### Results for crystals that contain indium: volume per atom, formation energy and density

Using SevenNet 0.13.0 at the SevenNet-0 level, we calculated the volume per atom, formation energy and density of 7 crystals that contain indium. The results are tabulated below.

| crystal | volume per atom (Å³) | formation energy (eV/atom) | density (g/cm³) |
|---|---|---|---|
| AlIn4Sb5 (I-4) | 35.3 | -0.1283 | 5.2 |
| GaIn3Sb2As2 (P3m1) | 31.4 | -0.1561 | 5.3 |
| AlGaIn2As4 (P3m1) | 26.6 | -0.3057 | 4.9 |
| TiIn (Pmma) | 19.5 | -0.1459 | 6.9 |
| AlGa3In4N8 (Pm) | 13.7 | -0.2777 | 6.1 |
| Al2GaInN4 (P-42m) | 12.2 | -0.7776 | 5.0 |
| Sc3AlInN5 (R3m) | 11.1 | -1.3087 | 5.2 |

On the whole, the volume per atom tends to rise with the formation energy. The tendency does not hold for TiIn and GaIn3Sb2As2. The formation energy is -0.1459 eV/atom for TiIn and -0.1561 eV/atom for GaIn3Sb2As2, while the volume per atom is 19.5 Å³ and 31.4 Å³ respectively, so the volume per atom of TiIn is smaller.